**Calculated bulk modulus, maximum zone-centre phonon frequency without LO shift and minimum optical phonon frequency of crystals that contain aluminium**

Here we look at 16 crystals that contain aluminium. For each of them the table gives the bulk modulus, maximum zone-centre phonon frequency without LO shift and minimum optical phonon frequency, calculated with PET-OMat-S in UPET 0.3.1.

| crystal | bulk modulus (GPa) | max. phonon at Γ, no LO shift (cm⁻¹) | min. optical phonon at Γ (cm⁻¹) |
|---|---|---|---|
| Ta2NbAl9 (C2/m) | 128 | 382 | 111.2 |
| Al5BP6 (Cm) | 90 | 603 | 114.3 |
| Al6As5P (P3m1) | 70 | 431 | 46.7 |
| Al4In (R-3m) | 57 | 311 | 25.5 |
| HfAlWC (P-6m2) | 174 | 644 | 57.2 |
| MnCrAlSb (P2_1) | 115 | 342 | 97.5 |
| Al6SbAs5 (P3m1) | 63 | 372 | 40.0 |
| Al2NiCu4 (R3m) | 127 | 339 | 55.7 |
| AlGa2BAs4 (R3m) | 69 | 613 | 51.6 |
| Na2AlGaTe4 (Pc) | 21 | 318 | 25.6 |
| V2AlC (R3m) | 168 | 698 | 192.3 |
| AlGaRu2 (Heusler) | 198 | 303 | 144.1 |
| V3Al3As8 (R3) | 49 | 346 | 49.5 |
| Zr4AlInC2 (P-6m2) | 113 | 564 | 58.6 |
| Al2CoNi (Heusler) | 161 | 340 | 190.3 |
| YAlN2 (P-3m1) | 178 | 655 | 76.9 |

The bulk modulus ranges from 21 GPa for Na2AlGaTe4 to 198 GPa for AlGaRu2. Crystals with a higher minimum optical phonon frequency tend to have a higher bulk modulus as well. Al5BP6 and HfAlWC are one example that goes against this tendency. Al5BP6 has the higher minimum optical phonon frequency (114.3 cm⁻¹ against 57.2 cm⁻¹), but its bulk modulus is lower: 90 GPa against 174 GPa. If we take the 4 crystals that contain arsenic, their mean bulk modulus is 63 GPa. For the remaining crystals it is 128 GPa.